Below you will find 14 crystals of space group P3m1 that contain sulfur. Their volume per atom and density were calculated with PET-MAD-S 1.6+D3(BJ), and UPET was the program used. Unlike the other columns, the mean atomic mass comes from the formula alone, not from the calculations.

| crystal | volume per atom (Å³) | density (g/cm³) | mean atomic mass (u) |
|---|---|---|---|
| Mg2TeS | 27.25 | 3.2 | 52 |
| WMo3SeS7 | 18.13 | 5.9 | 65 |
| Zn6SeS5 | 19.77 | 4.4 | 53 |
| Sn3Se2S4 | 23.89 | 5.0 | 71 |
| Hf5Se4S6 | 23.39 | 6.6 | 93 |
| CdHgS2 | 25.36 | 6.2 | 94 |
| Ga2In2Se3S | 25.95 | 5.1 | 80 |
| Al8Te4Se3S | 27.49 | 3.8 | 62 |
| HfSnSe2S2 | 24.42 | 5.9 | 87 |
| Sb2Te2S | 29.64 | 5.9 | 106 |
| Be3Cd3Se5S | 21.77 | 5.0 | 66 |
| TiSn3Se6S2 | 24.35 | 5.4 | 78 |
| Ga4TeSeS2 | 24.16 | 4.7 | 69 |
| W4Se7S | 20.40 | 9.0 | 110 |

The highest density belongs to W4Se7S, at 9.0 g/cm³. At the other end sits Mg2TeS, whose density of 3.2 g/cm³ is the lowest in the table. One trend stands out: when the density is higher, the mean atomic mass is in most cases higher too. Not every pair follows it. Compare WMo3SeS7 and Sn3Se2S4: the density of WMo3SeS7 is 5.9 g/cm³, that of Sn3Se2S4 is 5.0 g/cm³, but for the mean atomic mass we find 65 u for WMo3SeS7 and 71 u for Sn3Se2S4, so the mean atomic mass of WMo3SeS7 is lower. Compare the volumes per atom: 23.89 Å³ for Sn3Se2S4 and 18.13 Å³ for WMo3SeS7. This explains why Sn3Se2S4 is the less dense crystal even though its atoms are heavier, because density is mean atomic mass divided by volume per atom.